This table contains calculated values of mean nearest-neighbour distance and surface energy for 12 films with (110) faces. All calculations were done in SevenNet using SevenNet-l3i5.

```
crystal	crystal structure	film	mean nearest-neighbour distance (Å)	surface energy (J/m²)
V2FeRu(110)	P4/mmm	6.2 Å	2.502	2.092
Mn3Al(110)	Fm-3m	6.1 Å	2.388	1.808
TiAlNi2(110)	Heusler	8.2 Å	2.453	1.574
Zr2HfCN2(110)	I4mm	6.9 Å	2.254	1.424
MnNi(110)	P4/mmm	8.3 Å	2.454	1.403
SnO2(110)	rutile	10.2 Å	2.053	1.046
BAs(110)	zinc blende	16.9 Å	2.063	1.013
In2CoNi(110)	P4/mmm	6.6 Å	2.673	0.885
Ca3CdO4(110)	P4/mmm	7.1 Å	2.371	0.613
GaAs(110)	zinc blende	12.2 Å	2.466	0.544
LiMg2Ag(110)	Heusler	7.1 Å	2.847	0.536
CaC2(110)	I4/mmm	16.2 Å	1.698	0.333
```

LiMg2Ag(110) has the largest mean nearest-neighbour distance (2.847 Å) and CaC2(110) the smallest (1.698 Å). No clear relation between the surface energy and the mean nearest-neighbour distance can be seen in this table.